**The longitudinal speed of sound and shear modulus of crystals that contain palladium**

The table lists the longitudinal speed of sound and shear modulus of 15 crystals that contain palladium. All values were calculated with PBEsol in VASP 6.6.1.

```
crystal      structure  longitudinal speed of sound (km/s)  shear modulus (GPa)
Pd6SnPb          Fm-3m                                4.49                60.81
Cs2Pd3S4          Fmmm                                2.67                 9.79
CsKPdF6          F-43m                                2.61                 7.09
LaPd2Pb         P4/mmm                                3.34                19.98
FePdAs2Se2        P2_1                                5.63                84.51
HfPdSi            Pnma                                5.41               102.05
Ca4PdSe6          R-3c                                3.46                12.37
PdAs2             C2/c                                4.48                43.14
AuPdSn8           C222                                3.33                22.82
PdPt2Te6           R-3                                3.47                36.07
Pd3Pb       Cu3Au type                                4.20                55.46
Ni2Pd        CdI2 type                                5.62                86.74
HfAlPd2       P6_3/mmc                                4.87                60.00
PdPt2IrSi4          Pm                                5.26                83.83
PdIr3       Cu3Au type                                5.25               159.46
```

The shear modulus and the longitudinal speed of sound tend to go together. A higher shear modulus mostly comes with a higher longitudinal speed of sound. One exception is PdIr3 against FePdAs2Se2. PdIr3 has the higher shear modulus (159.46 GPa against 84.51 GPa). Yet its longitudinal speed of sound is lower: 5.25 km/s against 5.63 km/s. The highest longitudinal speed of sound in the table is that of FePdAs2Se2. The lowest is that of CsKPdF6.

The calculations treat all these crystals alike. They do not reveal whether each can be made. Some exist only on paper.